Elemental crystals: volume per atom and density

This table covers 7 elemental crystals. Its columns hold the volume per atom and density, which we obtain from PBEsol+D3(BJ) calculations in VASP 6.6.1.

```
crystal   volume per atom (Å³)  density (g/cm³)
Rb (fcc)                  80.3              1.8
Sb (fcc)                  24.8              8.1
Cd (fcc)                  19.9              9.4
Ge (bcc)                  17.4              6.9
Ta (bcc)                  17.0             17.7
Pd (bcc)                  14.2             12.5
Pd (hcp)                  14.1             12.5
```

On the whole, the crystals with the higher density have the smaller volume per atom. Compare Ta and Pd (hcp). The density of Ta is higher, 17.7 g/cm³ against 12.5 g/cm³, but its volume per atom is larger: 17.0 Å³ against 14.1 Å³. The mean atomic mass explains the result. For Ta it is 180.9 u, for Pd (hcp) only 106.4 u. Since density is this mass divided by the volume per atom, Ta ends up denser even though each of its atoms occupies more space. Rb has the largest volume per atom in the table, 80.3 Å³, and Pd (hcp) has the smallest volume per atom, 14.1 Å³. The 3 crystals that have the fcc structure have a mean volume per atom of 41.7 Å³, while the others average 15.7 Å³.